Defect formation energy and maximum shift of a host atom in tungsten vacancies

This entry collects defect formation energy and maximum shift of a host atom for 14 tungsten vacancies. None of the values is measured: I calculated all of them in MACE with MACE-MPA-0.

```
crystal    crystal structure                                                                defect  defect formation energy (eV)  max. shift of a host atom (Å)
Ta2W2CN                 P2/m                                           W vacancy, cell of 23 atoms                          2.27                          0.081
WSi2                    Immm  W vacancy, −0.5% biaxial strain in the (100) plane, cell of 26 atoms                          1.83                          0.042
TaWSi4                  Cmmm                                           W vacancy, cell of 35 atoms                          3.19                          0.029
Ti2WSi6                 C222                                           W vacancy, cell of 35 atoms                          3.42                          0.113
W3MoSi7Ge                 Cm                             W vacancy (site 1 of 3), cell of 35 atoms                          2.61                          0.100
Nb2W3Mo2                 R3m              W vacancy (next to 4 Mo, 4 Nb and 6 W), cell of 27 atoms                          3.31                          0.072
TiWCS                  P-6m2                                           W vacancy, cell of 31 atoms                          1.23                          0.099
Nb2W3                   Fmmm                            W vacancy (14-fold site), cell of 34 atoms                          3.78                          0.044
ReW2MoS8                   –                                    W vacancy, sheet, cell of 35 atoms                          4.08                          0.325
W2As3                   C2/m                             W vacancy (6-fold site), cell of 29 atoms                          1.32                          0.134
Al8CuPtW2             P4/mmm                   W vacancy (next to 8 Al and 2 Pt), cell of 23 atoms                          0.85                          0.182
W2B                   I4/mcm                                           W vacancy, cell of 23 atoms                          2.94                          0.103
W2SiGe                  Pmm2                   W vacancy (next to 4 Ge and 2 Si), cell of 31 atoms                          0.83                          0.165
TaW2Mo2C5               P3m1                             W vacancy (site 1 of 2), cell of 39 atoms                          4.50                          0.170
```

The largest maximum shift of a host atom in the table belongs to the W vacancy in ReW2MoS8 (0.325 Å), the smallest to the W vacancy in TaWSi4 (0.029 Å). I find no clear connection between maximum shift of a host atom and defect formation energy among these crystals. A mean maximum shift of a host atom of 0.167 Å for the 4 crystals that contain molybdenum stands against a mean of 0.099 Å for all others. The defect energies are for neutral defects, with atoms exchanged with the pure elements.